The table below lists maximum atomic spin moment and work function for 12 single layers. All values were calculated with LDA in SIESTA. Before these calculations, the structures were relaxed with rev-vdW-DF2.

```json
[
  {"crystal": "TiCl3", "max. spin moment of an atom (μB)": 0.9, "work function (eV)": 5.4},
  {"crystal": "CrCoS2Br2", "max. spin moment of an atom (μB)": 2.7, "work function (eV)": 5.8},
  {"crystal": "FeI2", "max. spin moment of an atom (μB)": 3.5, "work function (eV)": 5.0},
  {"crystal": "Fe2NiSe3", "max. spin moment of an atom (μB)": 0.3, "work function (eV)": 4.5},
  {"crystal": "TaCrTe4", "max. spin moment of an atom (μB)": 2.9, "work function (eV)": 5.0},
  {"crystal": "FeNiCl4", "max. spin moment of an atom (μB)": 3.5, "work function (eV)": 5.9},
  {"crystal": "CrTe2", "max. spin moment of an atom (μB)": 2.9, "work function (eV)": 5.4},
  {"crystal": "MnBi2P2I2", "max. spin moment of an atom (μB)": 4.1, "work function (eV)": 5.0},
  {"crystal": "TiCrCl6", "max. spin moment of an atom (μB)": 3.1, "work function (eV)": 5.4},
  {"crystal": "CrPt3Se8", "max. spin moment of an atom (μB)": 2.8, "work function (eV)": 5.7},
  {"crystal": "MnPSe3", "max. spin moment of an atom (μB)": 4.2, "work function (eV)": 5.0},
  {"crystal": "FeCoP2S6", "max. spin moment of an atom (μB)": 3.1, "work function (eV)": 5.0}
]
```

The maximum atomic spin moment of MnPSe3 is the largest in the set (4.2 μB). The maximum atomic spin moment of Fe2NiSe3 is the smallest (0.3 μB). Knowing the work function of a crystal in this table does not help predict its maximum atomic spin moment.